Films with (010) faces: computed electron affinity and band gap

The table below covers 8 films with (010) faces. Its columns give the electron affinity and band gap. None of these values was measured. They come from HSE06@PBE calculations in GPAW. We did not relax the structures with the same method. That step was done with PBE.

| crystal | crystal structure | film | electron affinity (eV) | band gap (eV) |
|---|---|---|---|---|
| BaCa2F6(010) | Immm | 11.7 Å | 1.601 | 7.296 |
| MgBe3O4(010) | Cm | 4.3 Å | 1.896 | 5.248 |
| Ta2O5(010) | Pmmn | 19.7 Å | 3.937 | 2.899 |
| Zn2SeS(010) | Pmc2_1 | 6.8 Å | 3.579 | 2.806 |
| AlGaSe3(010) | Cc | 6.8 Å | 3.908 | 2.304 |
| Al4SbAs3(010) | Cm | 8.3 Å | 3.901 | 1.669 |
| AlGa3As2P2(010) | Cm | 9.9 Å | 4.052 | 1.550 |
| Al2GaP3(010) | Cc | 5.8 Å | 4.918 | 1.102 |

Compare the band gap with the electron affinity. On the whole, a larger band gap comes with a smaller electron affinity. Take Ta2O5(010) and Al4SbAs3(010). The band gap of Ta2O5(010) is larger, 2.899 eV against 1.669 eV. But its electron affinity is larger, 3.937 eV against 3.901 eV. The 4 crystals that contain aluminium have a mean band gap of 1.656 eV. For the others the mean is 4.562 eV. The band gap spans a range from 1.102 eV for Al2GaP3(010) to 7.296 eV for BaCa2F6(010).